Calculation of minimum direct gaps for crystals of three elements

For 8 crystals of three elements, the minimum direct gaps were calculated with PySCF 2.15.1 at the LDA level. The results are given in the table. Structural relaxation had been performed with PBEsol before the calculations reported here. Unlike the other quantities, the mean atomic mass follows from the composition alone and was not obtained from the calculations.

```
crystal,structure,mean atomic mass (u),minimum direct gap (eV)
ScPdSb,half-Heusler,91.05,1.247
PbZrO3,cubic perovskite,69.28,2.209
Ca3BiN,Pm-3m,68.64,0.267
La2SO2,P-3m1,68.38,3.317
Zr3HfS8,P-4m2,59.05,0.660
KLiSe,P4/nmm,41.67,2.427
Si14GeSn,P-42m,36.53,0.419
SiGe5N8,R-3m,35.95,2.050
```

The largest minimum direct gap in the table is found for La2SO2 (3.317 eV), and the smallest for Ca3BiN (0.267 eV). The minimum direct gap and the mean atomic mass appear to be unrelated within this set.